### Crystals of four elements compared by density of states near the Fermi level, volume per atom and formation energy

For 11 crystals of four elements, the density of states near the Fermi level, volume per atom and formation energy were calculated with PBEsol, using SIESTA, and the results are collected in the following table.

| crystal | structure | DOS within 0.2 eV of the Fermi level (states/eV per atom) | volume per atom (Å³) | formation energy (eV/atom) |
|---|---|---|---|---|
| GaBiAsP | Pmm2 | 0.3 | 27.712 | 0.11 |
| Al2In2BiAs3 | R3m | 0.1 | 28.014 | −0.16 |
| SrCuAgGe2 | I-4m2 | 0.3 | 19.724 | −0.38 |
| ScAlCdAu | F-43m | 0.3 | 18.280 | −0.43 |
| Al4CoNi2Ag | Pmmm | 0.5 | 12.731 | −0.46 |
| Li4Au2SiSn | R3m | 0.2 | 15.354 | −0.51 |
| Ta3NbWC5 | Imm2 | 0.4 | 10.848 | −0.54 |
| ZnCdNiO3 | Imm2 | 0.3 | 12.810 | −0.99 |
| InCuGe2O6 | R3 | 0.5 | 10.975 | −1.51 |
| HfTiNbN3 | Imm2 | 0.3 | 10.513 | −1.92 |
| LaCoSO2 | Pmm2 | 0.6 | 14.562 | −1.97 |

Within this set, the largest volume per atom belongs to Al2In2BiAs3 (28.014 Å³), while the smallest volume per atom is found for HfTiNbN3 (10.513 Å³). Crystals with a larger volume per atom tend, on the whole, to have a higher formation energy as well. LaCoSO2 departs from this tendency. Its volume per atom is larger than that of Ta3NbWC5 (14.562 Å³ against 10.848 Å³), yet its formation energy is lower (−1.97 eV/atom against −0.54 eV/atom). For Ta3NbWC5 and InCuGe2O6 the volume per atom is practically the same (10.848 Å³ and 10.975 Å³), whereas the formation energy is not (−0.54 eV/atom and −1.51 eV/atom).